Formation energy, Fermi velocity, density of states near the Fermi level and density of crystals of space group R-3m

Each row of the table is one of 14 crystals of space group R-3m, and the columns give the formation energy, Fermi velocity, density of states near the Fermi level and density. These numbers were not measured but calculated, with PBE in VASP.

```
crystal  formation energy (eV/atom)  mean Fermi velocity (×10⁵ m/s)  DOS within 0.2 eV of the Fermi level (states/eV per atom)  density (g/cm³)
SrSm                           0.08                           0.873                                                        4.5            4.196
Ti2C                          -0.69                           2.860                                                        0.6            4.501
GaInP2                         0.01                           6.662                                                        0.6            5.341
Cd2AsI                        -0.23                           5.745                                                        0.2            6.361
Zr2CN                         -1.39                           8.002                                                        0.3            6.857
Ni2PI                         -0.10                           3.500                                                        0.8            6.902
InPbTe2                       -0.32                           6.046                                                        0.5            7.221
Ga2Ag                          0.02                          11.101                                                        0.3            7.491
HgSbSe2                       -0.14                           6.650                                                        0.5            7.508
In2Ag                          0.05                          10.841                                                        0.4            7.857
Ni3Sn                          0.33                           1.856                                                        1.4            8.551
TiTa                           0.14                           4.022                                                        1.5           10.522
TiW                            0.25                           3.718                                                        1.5           11.575
TaNb                           0.28                           4.668                                                        1.4           12.136
```

The crystal with the highest density is TaNb (12.136 g/cm³), and the one with the lowest density is SrSm (4.196 g/cm³). In this table, a higher formation energy mostly comes with a higher density. We should read this as a tendency, since not every pair of crystals follows it. One exception is given by SrSm and InPbTe2, with values of formation energy of 0.08 eV/atom and -0.32 eV/atom and values of density of 4.196 g/cm³ and 7.221 g/cm³. Here the crystal with the higher formation energy, SrSm, has the lower density.